Computed band gap and ionisation energy across films that contain silicon

Here are band gap and ionisation energy for 8 films that contain silicon. Every value was calculated with PBE0@PBE, using GPAW. For the structures themselves, a prior relaxation with PBEsol was used.

```
crystal            crystal structure                              film  band gap (eV)  ionisation energy (eV)
Ca4SiGe(101)                  P4/mmm                             8.2 Å           1.92                    3.44
Si5Ge(010)                      Imm2                  17.4 Å, H-capped           2.02                    5.20
Si2Ge2SbN3O2(100)                  –           10 Å, Sb at the surface           2.73                    5.35
SiTe2(110)                     I-42d                             6.7 Å           2.26                    5.85
Si3Cl(111)                         –  9 Å, H-capped, Cl at the surface           2.19                    6.39
Y2Si2O7(110)                    C2/m                            16.1 Å           6.74                    8.06
SiGeN2O(100)                    P2_1                            19.2 Å           5.23                    8.17
HfSiO4(010)                     Cmmm                             9.8 Å           3.70                    8.51
```

In general, a larger band gap comes with a higher ionisation energy in this table. An exception shows up with Si2Ge2SbN3O2(100), whose band gap of 2.73 eV is larger than that of Si3Cl(111) (2.19 eV). Its ionisation energy, 5.35 eV, is nonetheless lower than the 6.39 eV of Si3Cl(111). Of all entries, Y2Si2O7(110) shows the largest band gap, 6.74 eV, and Ca4SiGe(101) the smallest, 1.92 eV. Mean band gap: 4.60 eV for the 4 crystals that contain oxygen, 2.10 eV for all the others.